# Table of minimum direct gap and formation energy for crystals of four elements

In the following table, 6 crystals of four elements are compared by their minimum direct gap and formation energy, as calculated with r2SCAN+rVV10 in VASP 6.6.1. Unlike the other columns, the mean atomic mass is derived from the formula rather than from the calculations.

| crystal | minimum direct gap (eV) | mean atomic mass (u) | formation energy (eV/atom) |
|---|---|---|---|
| MgPbTeSe (P3m1) | 1.9 | 109.5 | −0.724 |
| GeBi3SbTe7 (P3m1) | 0.7 | 142.9 | −0.201 |
| GeAs4Te6S (P-3m1) | 0.4 | 97.5 | −0.015 |
| SrZr2PbO6 (P4/mmm) | 3.6 | 57.3 | −3.209 |
| GaGe2BiS5 (P3m1) | 0.7 | 64.9 | −0.380 |
| InBAsN (Amm2) | 1.2 | 53.6 | −0.195 |

Of the crystals listed, SrZr2PbO6 has the largest minimum direct gap, at 3.6 eV, and GeAs4Te6S has the smallest, at 0.4 eV. There is a general tendency for the formation energy to be lower when the minimum direct gap is larger. Against this tendency, the formation energy of InBAsN is higher than that of GaGe2BiS5, −0.195 eV/atom as opposed to −0.380 eV/atom, even though InBAsN has the larger minimum direct gap of the two (1.2 eV as opposed to 0.7 eV).